Defect formation energy and density of states near the Fermi level in a set of hafnium vacancies

We used Quantum ESPRESSO 7.5 with PBEsol to calculate the defect formation energy and density of states near the Fermi level of 11 hafnium vacancies. The table shows what came out.

```
crystal      crystal structure                                                                 defect  defect formation energy (eV)  DOS within 0.4 eV of the Fermi level (states/eV per atom)
Hf3Ru3BiAs2                 P3                                           Hf vacancy, cell of 26 atoms                          0.99                                                        0.4
HfCo2              cubic Laves                                           Hf vacancy, cell of 23 atoms                          2.37                                                        1.2
Hf4Al3                  P6/mmm                            Hf vacancy (15-fold site), cell of 27 atoms                          3.31                                                        0.6
Zr3HfN4                   R-3m                                           Hf vacancy, cell of 31 atoms                          3.34                                                        0.3
HfTi2N3                 I4/mmm                                           Hf vacancy, cell of 29 atoms                          3.46                                                        0.3
ZrHf2TiSi4                  Pm                             Hf vacancy (site 1 of 2), cell of 31 atoms                          3.86                                                        0.4
Hf5CN4                    Immm                             Hf vacancy (site 2 of 3), cell of 29 atoms                          4.07                                                        0.2
HfNbCN                  P4/mmm  Hf vacancy, +1.5% biaxial strain in the (001) plane, cell of 31 atoms                          4.30                                                        0.3
HfTi2CN2                  Imm2                                           Hf vacancy, cell of 29 atoms                          5.20                                                        0.3
Zr2HfCN2                  P3m1                                           Hf vacancy, cell of 23 atoms                          5.76                                                        0.2
ZrHfCN                     R3m                                           Hf vacancy, cell of 27 atoms                          6.03                                                        0.2
```

Crystals with a higher defect formation energy mostly have a lower density of states near the Fermi level. This does not hold for the Hf vacancy in ZrHf2TiSi4 and the Hf vacancy in Zr3HfN4, though: the defect formation energy of the Hf vacancy in ZrHf2TiSi4 is higher (3.86 eV compared with 3.34 eV), yet its density of states near the Fermi level is higher than that of the Hf vacancy in Zr3HfN4 (0.4 states/eV per atom compared with 0.3 states/eV per atom). The same thing happens with the Hf vacancy in HfTi2CN2 and the Hf vacancy in Hf5CN4. Even though the Hf vacancy in HfTi2CN2 has the higher defect formation energy, at 5.20 eV versus 4.07 eV, its density of states near the Fermi level is higher: 0.3 states/eV per atom for the Hf vacancy in HfTi2CN2 and 0.2 states/eV per atom for the Hf vacancy in Hf5CN4. For the 5 crystals in the table that contain carbon, the mean defect formation energy comes to 5.07 eV. For all the others it is 2.89 eV. The defect formation energy ranges from 0.99 eV for the Hf vacancy in Hf3Ru3BiAs2 up to 6.03 eV for the Hf vacancy in ZrHfCN. The defects are neutral, and their energies refer to atoms exchanged with the pure elements.